All values in the table below are results of calculations with SevenNet-l3i5+D3(BJ) in SevenNet 0.13.0. They give the maximum zone-centre phonon frequency without LO shift and mean nearest-neighbour distance of 9 crystals that contain potassium.

```
crystal            structure  max. phonon at Γ, no LO shift (cm⁻¹)  mean nearest-neighbour distance (Å)
KN3                   P4/mmm                                2201.2                                1.626
KCdCClO3               P-6m2                                1380.9                                1.897
KLiTa2O6                  R3                                 926.0                                2.023
KZr2BiO6                Amm2                                 742.0                                2.152
KMgF3       cubic perovskite                                 456.8                                2.174
KNbCl6                 F-43m                                 360.0                                2.516
K2Na2GeSe4              Fddd                                 276.5                                2.678
K2BrCl                  R-3m                                 146.8                                3.181
K3Bi                   Fm-3m                                 113.0                                3.696
```

The ranking by mean nearest-neighbour distance is the exact inverse of the ranking by maximum zone-centre phonon frequency without LO shift for every crystal in the table. The mean nearest-neighbour distance ranges from 1.626 Å for KN3 to 3.696 Å for K3Bi.